**Computed minimum direct gaps of crystals of three elements**

For 9 crystals of three elements, the minimum direct gaps given here were obtained from calculations with PBEsol, performed in FLEUR. Of the quantities listed, the mean atomic mass alone is taken from the formula and not from the calculations.

```
crystal           mean atomic mass (u)  minimum direct gap (eV)
Cu2GeS3 (Cc)                        49                     0.17
Sc3GaN4 (Cmmm)                      33                     0.41
Ga2InN3 (C2/m)                      49                     0.45
Cu2Ag3Cl5 (C2/m)                    63                     0.69
BaZn2P2 (P-3m1)                     66                     0.80
K2MgO2 (Immm)                       27                     1.14
ZnCd3S4 (P-43m)                     66                     1.20
Sc4In3N7 (Cm)                       44                     1.73
LiAlO2 (R3m)                        16                     2.04
```

The mean atomic mass does not follow the minimum direct gap in any recognizable way across the crystals listed. The largest minimum direct gap in the table belongs to LiAlO2, with 2.04 eV. The smallest minimum direct gap is that of Cu2GeS3, with 0.17 eV.